## Exercise: maximum atomic spin moment and gap between filled and empty levels for a set of point defects in crystals that contain tin

We begin with a table of 7 point defects in crystals that contain tin, giving the maximum atomic spin moment and gap between filled and empty levels of each as calculated with PBEsol in the program VASP. All geometries were taken from earlier relaxations with PBE.

```
crystal,crystal structure,defect,max. spin moment of an atom (μB),gap between filled and empty levels (eV)
GeSnO4,Cmmm,"F interstitial, cell of 25 atoms",0.6,0.95
HfSn3O8,C2/m,12.5% N,0.6,0.76
Si3SnO8,Immm,"Ag-doped, cell of 48 atoms",0.4,0.21
Si5SnC6,P3m1,"C interstitial, cell of 37 atoms",0.3,0.04
GeSnP4O14,P1,25% Si,0.2,0.00
Mg2GeSnO6,R3,"Sn vacancy, cell of 39 atoms",0.5,0.00
HfSi2SnO8,I-4m2,"Sb-doped, cell of 48 atoms",0.3,0.00
```

Of the crystals listed, 3 contain silicon. Their mean gap between filled and empty levels is 0.08 eV, against 0.43 eV for the others. As a general tendency, where the maximum atomic spin moment is larger, the gap between filled and empty levels is larger too. Compare the Sn vacancy in Mg2GeSnO6 with the C interstitial in Si5SnC6. The maximum atomic spin moment of the Sn vacancy in Mg2GeSnO6 is larger (0.5 μB against 0.3 μB), while its gap between filled and empty levels is smaller (0.00 eV against 0.04 eV).